Computed density of states near the Fermi level and maximum atomic spin moment of selected films with (110) faces

The table below lists the density of states near the Fermi level and maximum atomic spin moment of 9 films with (110) faces, all calculated with RPBE in SIESTA 5.4.2. All structures had first been relaxed with PBEsol, and these relaxed structures were then used for the calculations.

\begin{tabular}{lrrrr}
\hline
crystal & crystal structure & film & DOS within 0.2 eV of the Fermi level (states/eV per atom) & max. spin moment of an atom (μB) \\
\hline
MnInNi2(110) & Heusler & 6.3 Å & 0.651 & 4.0 \\
MnFePdSi(110) & F-43m & 8.2 Å & 0.642 & 3.9 \\
FeRh(110) & CsCl type & 10.5 Å & 0.793 & 3.3 \\
FeNi(110) & P4/mmm & 3.5 Å & 0.954 & 3.0 \\
FeCo(110) & – & 8 Å, Fe at the surface & 0.605 & 2.9 \\
CrN(110) & rock salt & 4.3 Å & 0.686 & 2.5 \\
Co4Rh(110) & I4/m & 4.0 Å & 1.256 & 2.1 \\
TiAlFe2(110) & – & 8 Å, Ti at the surface & 1.083 & 1.5 \\
Ni(110) & fcc & 18.4 Å & 1.673 & 0.8 \\
\hline
\end{tabular}

Looking at the maximum atomic spin moment, the two ends of the range are MnInNi2(110) at 4.0 μB and Ni(110) at 0.8 μB. Crystals whose density of states near the Fermi level is higher mostly turn out to have a smaller maximum atomic spin moment. One exception concerns MnInNi2(110) and FeCo(110). The density of states near the Fermi level is higher for MnInNi2(110) (0.651 states/eV per atom) than for FeCo(110) (0.605 states/eV per atom), while the maximum atomic spin moment of MnInNi2(110), at 4.0 μB, is larger than that of FeCo(110), at 2.9 μB. A further exception is found with FeNi(110) and CrN(110). Here FeNi(110) has the higher density of states near the Fermi level (0.954 states/eV per atom against 0.686 states/eV per atom), yet its maximum atomic spin moment is larger than that of CrN(110) (3.0 μB against 2.5 μB).